Calculated net spin moment per atom, degree of spin polarisation near the Fermi level and density of states near the Fermi level of crystals that contain cobalt

For 10 crystals that contain cobalt, the table gives net spin moment per atom, degree of spin polarisation near the Fermi level and density of states near the Fermi level. The values come from r2SCAN calculations that I run in the unnamed code. For the structures, I rely on relaxations done with PBEsol before the present calculations. I include the mean atomic mass for comparison, but it comes straight from the formula, not from the calculations.

```
crystal,net moment per atom (μB),degree of spin polarisation (%),DOS within 0.2 eV of the Fermi level (states/eV per atom),mean atomic mass (u)
Co2Rh (P-3m1),1.4,22.27,1.0,73.6
CoIrMo (Imma),0.6,23.86,1.0,115.7
CrCo3Si4 (R3),0.4,40.42,0.4,42.6
FeCoB (Fmmm),1.2,52.85,0.5,41.9
Co8PdRu (P2/m),1.6,54.07,0.8,67.9
FeCo3Ni3Ge (P4mm),1.1,58.35,0.7,60.2
CoPd2Rh (C2/m),1.0,60.83,0.9,93.7
Co6SiGe2 (P-6),0.8,62.03,0.8,58.5
Co4Pd3 (C2/m),1.2,66.31,0.8,79.3
CoPt (CsCl type),1.2,79.25,0.8,127.0
```

The net spin moment per atom is largest for Co8PdRu, at 1.6 μB, and smallest for CrCo3Si4, at 0.4 μB. In this table, the density of states near the Fermi level does not follow the net spin moment per atom in any clear way.